# Computed mean nearest-neighbour distance and ionisation energy for single layers

This table covers 14 single layers. It shows the mean nearest-neighbour distance and ionisation energy of each. The values were computed with WC, using GPAW.

| crystal | mean nearest-neighbour distance (Å) | ionisation energy (eV) |
|---|---|---|
| CsF | 2.8694 | 5.15 |
| Cs2O | 2.8241 | 1.86 |
| RbF | 2.7450 | 5.61 |
| SnSe2 | 2.7098 | 5.97 |
| ZrHfSnSe6 | 2.6755 | 5.74 |
| KF | 2.5908 | 5.99 |
| ZrPtSnSe6 | 2.5648 | 5.67 |
| ZrS2 | 2.5488 | 6.38 |
| ZrSnS4 | 2.5474 | 6.52 |
| WS2 | 2.4029 | 5.74 |
| PbO | 2.3143 | 4.72 |
| GeO | 2.0711 | 5.57 |
| AlBN2 | 1.5343 | 5.32 |
| BN | 1.4448 | 5.89 |

Knowing the mean nearest-neighbour distance does not help to predict the ionisation energy for these crystals.